**Results for crystals of space group P3m1: elastic constant C33 and formation energy**

PET-MAD-S 1.6 calculations in UPET give the elastic constant C33 and formation energy shown below for 13 crystals of space group P3m1.

```json
[
  {"crystal": "TaVN", "C33 (GPa)": 399.59, "formation energy (eV/atom)": -0.94},
  {"crystal": "MgSiN2", "C33 (GPa)": 368.97, "formation energy (eV/atom)": -1.03},
  {"crystal": "Zr2HfCN2", "C33 (GPa)": 366.03, "formation energy (eV/atom)": -1.72},
  {"crystal": "ZrTa2SiC4", "C33 (GPa)": 288.98, "formation energy (eV/atom)": -0.19},
  {"crystal": "Al12CuAgIr2", "C33 (GPa)": 170.69, "formation energy (eV/atom)": -0.32},
  {"crystal": "Ga3SbPN", "C33 (GPa)": 166.09, "formation energy (eV/atom)": -0.09},
  {"crystal": "GeSn2C", "C33 (GPa)": 165.29, "formation energy (eV/atom)": 0.62},
  {"crystal": "In4AsP3", "C33 (GPa)": 124.63, "formation energy (eV/atom)": -0.37},
  {"crystal": "Al2InAsP4", "C33 (GPa)": 119.26, "formation energy (eV/atom)": -0.30},
  {"crystal": "Al3In3Sb4P2", "C33 (GPa)": 101.51, "formation energy (eV/atom)": -0.29},
  {"crystal": "Cd2SeS", "C33 (GPa)": 84.24, "formation energy (eV/atom)": -0.79},
  {"crystal": "Na2LiBr2Cl", "C33 (GPa)": 44.26, "formation energy (eV/atom)": -1.94},
  {"crystal": "HgPbTe2", "C33 (GPa)": 42.75, "formation energy (eV/atom)": -0.25}
]
```

The highest formation energy belongs to GeSn2C (0.62 eV/atom), the lowest to Na2LiBr2Cl (-1.94 eV/atom). Here the elastic constant C33 and the formation energy are not clearly related.